Crystals that contain antimony: density, volume per atom and formation energy from calculation

Using MACE-MPA-0 as implemented in MACE 0.3.16, we computed the density, volume per atom and formation energy of 6 crystals that contain antimony, and the table shows them side by side. Mean atomic masses are fixed by the formula alone and are not outputs of the calculations.

```
crystal      structure  density (g/cm³)  volume per atom (Å³)  formation energy (eV/atom)  mean atomic mass (u)
Ba4Sb2O         I4/mmm              5.2                 37.18                     −1.5356                115.55
Ca2Pb2BiSbS       I4mm              6.1                 33.09                     −0.6368                122.48
NaSbTe2           R-3m              5.1                 32.37                     −0.4811                 99.99
AlGa3Sb4          P3m1              5.0                 29.77                     −0.1682                 90.40
Ta5NbSb2         P-4m2             13.9                 18.55                     −0.1305                155.15
PbSb             I-4m2              8.7                 31.31                      0.0546                164.48
```

A higher density generally goes with a higher mean atomic mass here, although individual crystals may not follow it. Ta5NbSb2 and PbSb do not fit the pattern. The density of Ta5NbSb2, 13.9 g/cm³, is higher than that of PbSb, 8.7 g/cm³, but its mean atomic mass is lower: 155.15 u versus 164.48 u. PbSb has heavier atoms than Ta5NbSb2, yet it is the less dense crystal. The explanation lies in the volume per atom, 31.31 Å³ for PbSb and 18.55 Å³ for Ta5NbSb2. Dividing the mean atomic mass by this larger volume gives PbSb the lower density. At the top stands Ta5NbSb2, whose density of 13.9 g/cm³ is the highest in the table. At the other end lies AlGa3Sb4, at 5.0 g/cm³.